The table below lists the Poisson's ratio, longitudinal speed of sound and shear modulus of 11 crystals of 5 elements, which I calculated with PET-OMat-S in UPET 0.3.1.

```
crystal                Poisson's ratio  longitudinal speed of sound (km/s)  shear modulus (GPa)
Y2Sc4GaInN8 (Fmm2)                0.25                               7.224                 95.0
NbWMo2Si2C2 (P3m1)                0.29                               6.662                115.3
MgMn6AlGa2As3 (P-6m2)             0.25                               5.615                 70.2
ZrHf4Ti2IrSi8 (Pm)                0.29                               5.465                 75.5
Fe2Co6Ni6PdPt (I-42m)             0.29                               5.366                 84.6
MnCdCu4Sn2S8 (Amm2)               0.33                               4.633                 24.1
MgHf4ZnI2N6 (I4/mmm)              0.28                               4.593                 57.2
Cu4Se3C4SN4 (R3m)                 0.33                               4.418                 16.6
Al2GaCd3As3Se3 (Cm)               0.29                               4.221                 25.6
Ag2HgSnSe2S2 (Cm)                 0.36                               3.350                 14.5
ZnCd2Hg3Te3S3 (Cm)                0.33                               3.118                 15.1
```

Y2Sc4GaInN8 has the highest longitudinal speed of sound in the table, at 7.224 km/s, and ZnCd2Hg3Te3S3 the lowest longitudinal speed of sound, at 3.118 km/s. Crystals with a higher longitudinal speed of sound tend to have a higher shear modulus as well, though not in every case. I find that MgMn6AlGa2As3 and Fe2Co6Ni6PdPt break the tendency. MgMn6AlGa2As3 has the higher longitudinal speed of sound (5.615 km/s to 5.366 km/s), while its shear modulus, 70.2 GPa, is lower than that of Fe2Co6Ni6PdPt, 84.6 GPa. I split the table into the 4 crystals that contain sulfur and the remainder. The mean longitudinal speed of sound is 3.880 km/s in the first group and 5.592 km/s in the second.